Table of volume per atom, band gap and lattice parameter b for crystals of space group P2/m that contain selenium

The following volume per atom, band gap and lattice parameter b of 9 crystals of space group P2/m that contain selenium were calculated with VASP at the r2SCAN level.

| crystal | volume per atom (Å³) | band gap (eV) | b (Å) |
|---|---|---|---|
| GaInTeSe | 25.8 | 0.000 | 4.18 |
| Pb3TeSe2 | 31.3 | 0.495 | 4.46 |
| Pb2TeSe | 32.1 | 0.742 | 4.50 |
| Pb8TeSe6S | 29.8 | 0.588 | 4.38 |
| Ge2Sn4Te3Se3 | 28.0 | 0.000 | 4.29 |
| Pb6Te5Se | 34.0 | 0.879 | 4.58 |
| HfPtTe2Se2 | 27.0 | 0.000 | 3.86 |
| CaY2Se4 | 28.5 | 1.553 | 4.14 |
| Cd8SeS7 | 20.7 | 0.436 | 3.88 |

Crystals with a larger band gap mostly have a larger volume per atom as well, though not without exception. The tendency does not hold for CaY2Se4 and Pb3TeSe2. With a larger band gap (1.553 eV against 0.495 eV), CaY2Se4 still has a smaller volume per atom (28.5 Å³ against 31.3 Å³).